Listed here are 8 crystals that contain scandium with their band gap and effective electron mass. The values were calculated with PW91, using SIESTA. Before these calculations, the structures were relaxed with PBE. Mean atomic masses are derived from the formulae, not from the calculations.

```
crystal	band gap (eV)	electron mass (mₑ)	mean atomic mass (u)
MgSc6HfO12 (C2)	3.88	0.800	33.2
YScO3 (P6_3/mmc)	3.19	0.919	36.4
ScAlInN3 (P3m1)	1.65	0.525	38.1
Y3Sc2InN6 (P3m1)	0.51	0.311	46.3
LaScO3 (P6_3/mmc)	3.25	1.021	46.4
ScInN2 (Pmmn)	1.66	0.241	46.9
YScInN3 (Imm2)	1.15	0.386	48.5
LaScGaN3 (P3m1)	0.69	0.425	49.3
```

No crystal in the table exceeds the band gap of MgSc6HfO12, which is 3.88 eV, and none falls below that of Y3Sc2InN6, which is 0.51 eV. A larger effective electron mass generally goes with a larger band gap in this table, with some exceptions.

Compared with ScInN2, LaScGaN3 has the larger effective electron mass (0.425 mₑ against 0.241 mₑ) and yet the smaller band gap (0.69 eV against 1.66 eV). The 3 crystals that contain oxygen have a mean band gap of 3.44 eV, against 1.13 eV for the others.

Band gaps from PW91 tend to fall below the measured ones.